Defect formation energy and gap between filled and empty levels of selenium vacancies: calculated values

Using the unnamed code and r2SCAN, we determined the defect formation energy and gap between filled and empty levels of 18 selenium vacancies. The table summarizes these results.

| crystal | crystal structure | defect | defect formation energy (eV) | gap between filled and empty levels (eV) |
|---|---|---|---|---|
| VSeO4 | P2_1/c | Se vacancy, cell of 47 atoms | 0.884 | 0.175 |
| InSbSe3 | – | Se vacancy (next to 3 Sb), sheet, cell of 34 atoms | 1.568 | 0.726 |
| Tl3AsSe3 | R3m | Se vacancy, cell of 27 atoms | 1.590 | 0.521 |
| GaInSe2 | – | Se vacancy (next to 1 Ga and 2 In), sheet, cell of 47 atoms | 1.981 | 1.696 |
| KFeSe2 | C2/c | Se vacancy, cell of 31 atoms | 2.004 | 1.026 |
| InCuSe2 | P-4m2 | Se vacancy, cell of 31 atoms | 2.248 | 0.430 |
| SnPb3Se4 | Pmn2_1 | Se vacancy (site 3 of 3), cell of 31 atoms | 2.384 | 0.436 |
| GaCuSeS | Cc | Se vacancy, +0.75% biaxial strain in the (001) plane, cell of 31 atoms | 2.682 | 0.927 |
| ZnCd3Se4 | P-43m | Se vacancy, cell of 31 atoms | 2.878 | 1.829 |
| ZnCdTeSe | Cm | Se vacancy (next to 3 Cd and 1 Zn), cell of 23 atoms | 2.925 | 0.612 |
| Cd4SeS3 | Pmm2 | Se vacancy, cell of 31 atoms | 3.027 | 1.631 |
| AlGaAg2Se4 | I-4 | Se vacancy, cell of 39 atoms | 3.046 | 1.575 |
| Cd6TeSe2S3 | Cm | Se vacancy (site 2 of 2), cell of 35 atoms | 3.169 | 1.375 |
| BaAl2Se2S2 | Cccm | Se vacancy, cell of 41 atoms | 3.662 | 2.549 |
| Sc2SeO2 | I4/mmm | Se vacancy, cell of 44 atoms | 3.708 | 0.020 |
| Zn4TeSe2S | I-42m | Se vacancy, cell of 31 atoms | 3.780 | 2.033 |
| NaLaSeO | R3m | Se vacancy, cell of 27 atoms | 4.206 | 1.074 |
| SrSe | rock salt | Se vacancy, cell of 31 atoms | 5.203 | 0.430 |

The values gave no indication of a clear link between the gap between filled and empty levels and the defect formation energy. Among these crystals, the gap between filled and empty levels was largest for the Se vacancy in BaAl2Se2S2, with 2.549 eV, and smallest for the Se vacancy in Sc2SeO2, with 0.020 eV. The crystals the Se vacancy in SnPb3Se4 and the Se vacancy in SrSe had nearly the same gap between filled and empty levels (0.436 eV and 0.430 eV) but clearly different values of defect formation energy (2.384 eV and 5.203 eV). The 5 crystals that contain sulfur had a mean gap between filled and empty levels of 1.703 eV, compared with 0.812 eV for the others. Defect energies were computed for neutral defects, taking the pure elements as the reservoir for exchanged atoms.